**Calculated bulk modulus, minimum optical phonon frequency, formation energy and mean nearest-neighbour distance of crystals of space group Cm**

We calculated the bulk modulus, minimum optical phonon frequency, formation energy and mean nearest-neighbour distance of 13 crystals of space group Cm with PET-OMAD-S, using UPET 0.3.1, and list them in the following table.

| crystal | bulk modulus (GPa) | min. optical phonon at Γ (cm⁻¹) | formation energy (eV/atom) | mean nearest-neighbour distance (Å) |
|---|---|---|---|---|
| Al4AsP3 | 79 | 82.8 | −0.5318 | 2.376 |
| In4As2PN | 66 | 34.2 | −0.0291 | 2.387 |
| Ge7Sn3C2 | 73 | 35.0 | 0.4259 | 2.280 |
| VGaC2 | 170 | 74.5 | 0.4127 | 1.902 |
| Ga2In3As5 | 57 | 46.8 | −0.2295 | 2.527 |
| Ge3SnSe4 | 46 | 58.2 | −0.2894 | 2.680 |
| TiTa2Nb2C5 | 279 | 109.1 | −0.7497 | 2.184 |
| Mg4Te3S | 38 | 36.5 | −0.9448 | 2.621 |
| TaNbWP3 | 204 | 113.2 | −0.8773 | 2.475 |
| Ta3WC2N2 | 320 | 141.8 | −0.7955 | 2.196 |
| Ga5In2Sb5P2 | 51 | 31.9 | −0.1278 | 2.534 |
| AlIn4As4P | 58 | 46.1 | −0.2435 | 2.541 |
| TaVWP3 | 205 | 123.5 | −0.8187 | 2.410 |

In most cases, the higher the minimum optical phonon frequency, the higher the bulk modulus. Ge3SnSe4 runs against this trend: its minimum optical phonon frequency is higher than that of In4As2PN (58.2 cm⁻¹ against 34.2 cm⁻¹), yet its bulk modulus is lower (46 GPa against 66 GPa). A further departure occurs for Ga2In3As5 and Ge7Sn3C2: although Ga2In3As5 has a higher minimum optical phonon frequency (46.8 cm⁻¹ versus 35.0 cm⁻¹), its bulk modulus (57 GPa) is lower than that of Ge7Sn3C2 (73 GPa). The mean minimum optical phonon frequency is 121.9 cm⁻¹ among the 4 crystals that contain tantalum and 49.6 cm⁻¹ among the rest.